Calculated mean nearest-neighbour distance, maximum zone-centre phonon frequency without LO shift and minimum optical phonon frequency of crystals that contain gallium

Calculations with PET-OMAD-S in UPET have now been completed for 11 crystals that contain gallium, and the table presents the resulting mean nearest-neighbour distance, maximum zone-centre phonon frequency without LO shift and minimum optical phonon frequency.

```
crystal,structure,mean nearest-neighbour distance (Å),"max. phonon at Γ, no LO shift (cm⁻¹)",min. optical phonon at Γ (cm⁻¹)
GaSb,P4/mmm,3.1701,112,46
Ga2CdSe4,I-4,2.4538,249,63
Ga2In5As7,R3m,2.5632,250,25
Ti3V3GaGe,R3,2.4859,270,121
LiGaS2,Pmmm,2.3904,344,-104
GaSb2P3,I-4m2,2.5008,346,-30
GaAlAs2,R3m,2.4554,350,61
Al4Ga2Sb3As3,Cm,2.5065,353,47
Ga3BSbP3,Pmm2,2.2692,576,64
YAlGa2N4,P3m1,1.9623,730,-47
YGa2BN4,Pm,1.7992,1009,-440
```

Where the mean nearest-neighbour distance is larger, the maximum zone-centre phonon frequency without LO shift is usually lower. Al4Ga2Sb3As3 and Ga2CdSe4 form an exception: the larger mean nearest-neighbour distance belongs to Al4Ga2Sb3As3 (2.5065 Å, compared with 2.4538 Å), whereas its maximum zone-centre phonon frequency without LO shift (353 cm⁻¹) is higher than that of Ga2CdSe4 (249 cm⁻¹). The largest mean nearest-neighbour distance in the table belongs to GaSb (3.1701 Å), the smallest to YGa2BN4 (1.7992 Å). As is customary, imaginary phonon frequencies are reported in the table as negative numbers. Their occurrence indicates that this form of the structure is not stable.